### Calculated static permittivity and elastic constant C11 of crystals of four elements

This table holds the static permittivity and elastic constant C11 that I calculated for 10 crystals of four elements. The calculations were done with PBE in VASP. Whether every crystal listed here can actually be made is not settled by calculations of this kind. Some are known only on paper.

```
crystal           static relative permittivity  C11 (GPa)
ScAlInN3 (P-3m1)                            37        379
ScAlGa2N4 (P3m1)                            11        289
YScAl2O6 (P-3m1)                            18        275
SrTi2PbO6 (I4mm)                            94        272
LaY2ScO6 (R3)                               22        241
KNbSO2 (P4mm)                              219        155
CuSbSO (R3m)                                22        147
ZnBeCdS3 (P3m1)                             10        100
HfTl2As2S6 (P-3)                            22         68
CsScPBr (R3m)                               15         53
```

Of all the crystals, ScAlInN3 has the highest elastic constant C11, at 379 GPa, and CsScPBr has the lowest, at 53 GPa. In this table, knowing the elastic constant C11 of a crystal tells me little about its static permittivity. Averaged over the 3 crystals that contain aluminium, the elastic constant C11 is 314 GPa, against 148 GPa for the remaining ones.